### Fermi velocities of crystals of space group P-6m2

The values in the following table, the Fermi velocities of 19 crystals of space group P-6m2, were obtained from PBEsol calculations in GPAW 26.7.0. The mean atomic mass needs no calculation of the crystal, since it follows from the formula alone.

```
crystal	mean atomic mass (u)	mean Fermi velocity (×10⁵ m/s)
BaHgBi	182.30	3.65
MnZnSe2	69.56	2.85
HfNb3	114.30	3.76
HfTa3	180.33	3.62
Ti2CN	30.44	4.51
Li2CdSn	61.25	8.84
InCu2Sn	90.16	11.09
ZrGeN2	47.97	2.60
Ni2AsP	55.82	5.58
HfNbCN	74.35	5.98
TiAlW	86.23	5.02
Li2CdGe	49.73	8.02
Ni2SeS	57.10	3.84
In2Bi	146.21	10.09
HfTi3	80.52	2.51
Li2CdSi	38.59	8.01
CuPd2Sb	99.54	6.55
Be3Al	13.50	8.22
Au3Pd	174.33	8.01
```

Knowing the mean atomic mass of one of these crystals tells us little about its Fermi velocity.